Computed effective hole mass and effective electron mass of crystals of three elements

For 15 crystals of three elements I calculated the effective hole mass and effective electron mass with GLLB-SC, running the calculations in GPAW. The results are in the table that follows. Before these calculations, I relaxed the crystal structures with PBE+D3(BJ). Unlike the other columns, the mean atomic mass follows from the formula alone.

| crystal | structure | hole mass (mₑ) | electron mass (mₑ) | mean atomic mass (u) |
|---|---|---|---|---|
| Ga2TeSe | P3m1 | 0.187 | 0.11 | 87 |
| GaInSe2 | P6_3mc | 0.212 | 0.11 | 86 |
| GaInSe2 | Cm | 0.226 | 0.12 | 86 |
| Ga2SeS | P-6m2 | 0.366 | 0.19 | 63 |
| W2TeSe3 | P-6m2 | 0.574 | 0.43 | 122 |
| W2SeS3 | P3m1 | 0.695 | 0.51 | 90 |
| WMo3S8 | P-6m2 | 0.729 | 0.60 | 61 |
| SbAsS3 | Pmn2_1 | 0.744 | 0.55 | 59 |
| WSeS | Cm | 0.766 | 0.52 | 98 |
| CdPb2I6 | P3m1 | 0.849 | 0.67 | 143 |
| Zn2BrCl3 | P3m1 | 0.863 | 0.40 | 53 |
| W4Te3Se5 | P3m1 | 1.135 | 0.50 | 126 |
| Cd2BrCl3 | P3m1 | 1.188 | 0.40 | 69 |
| Cd2HgCl6 | C2/m | 1.733 | 0.60 | 71 |
| BeBrCl | Pbam | 2.049 | 0.62 | 41 |

- I find the largest effective hole mass for BeBrCl, 2.049 mₑ, and the smallest for Ga2TeSe, 0.187 mₑ.
- Crystals with a larger effective hole mass mostly have a larger effective electron mass as well.
- Cd2BrCl3 and WMo3S8 go against this: with 1.188 mₑ against 0.729 mₑ, Cd2BrCl3 has the larger effective hole mass, while its effective electron mass (0.40 mₑ) is smaller than that of WMo3S8 (0.60 mₑ).
- The mean effective hole mass is 1.458 mₑ for the 4 crystals that contain chlorine and 0.589 mₑ for all other crystals here.
- In effective hole mass, CdPb2I6 and Zn2BrCl3 are nearly twins (0.849 mₑ and 0.863 mₑ). In effective electron mass they are not, with 0.67 mₑ for CdPb2I6 and 0.40 mₑ for Zn2BrCl3.